Table: densities of states near the Fermi level of crystals of two elements

The following 7 crystals of two elements were calculated with TPSS in VASP. The table gives their densities of states near the Fermi level. Before the present calculations, each structure was relaxed with r2SCAN. Unlike the other columns, the mean atomic mass follows from the formula alone.

```
crystal	structure	mean atomic mass (u)	DOS within 0.2 eV of the Fermi level (states/eV per atom)
GeO2	fluorite	34.9	0.017
NiSi	P2_13	43.4	0.328
ZrO	P-62m	53.6	0.044
Ge7C	P-43m	65.1	0.084
InCu	P-3m1	89.2	0.354
Si3Pb2	C2/m	99.7	0.088
NbTe	NiAs type	110.3	0.472
```

As a rule, the mean atomic mass rises as the density of states near the Fermi level rises, although individual crystals deviate. One exception is NiSi compared with Ge7C. Its density of states near the Fermi level of 0.328 states/eV per atom exceeds the 0.084 states/eV per atom of Ge7C, while its mean atomic mass of 43.4 u is lower than the 65.1 u of Ge7C. Of the crystals in the table, NbTe has the highest density of states near the Fermi level, at 0.472 states/eV per atom, and GeO2 has the lowest density of states near the Fermi level, at 0.017 states/eV per atom.